# Calculated elastic constant C13, volume per atom and elastic constant C44 of crystals of space group P3m1

The table lists the elastic constant C13, volume per atom and elastic constant C44 of 6 crystals of space group P3m1, calculated with PBEsol in CP2K 2026.2.

| crystal | C13 (GPa) | volume per atom (Å³) | C44 (GPa) |
|---|---|---|---|
| Pb4TeSeS2 | 15.3 | 36.244 | 11 |
| AlAgTe2 | 40.0 | 26.763 | 10 |
| GaIn2AsP2 | 36.8 | 24.908 | 29 |
| TiSiC2 | 133.5 | 11.548 | 71 |
| YInN2 | 97.5 | 16.790 | 43 |
| Cd3TeSeS | 33.5 | 29.625 | 12 |

- At the two ends of the volume per atom range are Pb4TeSeS2, with 36.244 Å³, and TiSiC2, with 11.548 Å³.
- The volume per atom mostly runs against the elastic constant C13. A crystal whose elastic constant C13 is higher usually has a smaller volume per atom.
- An exception appears with AlAgTe2, whose elastic constant C13 of 40.0 GPa exceeds that of GaIn2AsP2 (36.8 GPa). Its volume per atom, 26.763 Å³, is nevertheless larger than that of GaIn2AsP2, 24.908 Å³.

Whether all of these crystals can actually be made is not settled by calculations like these. Some exist only on paper.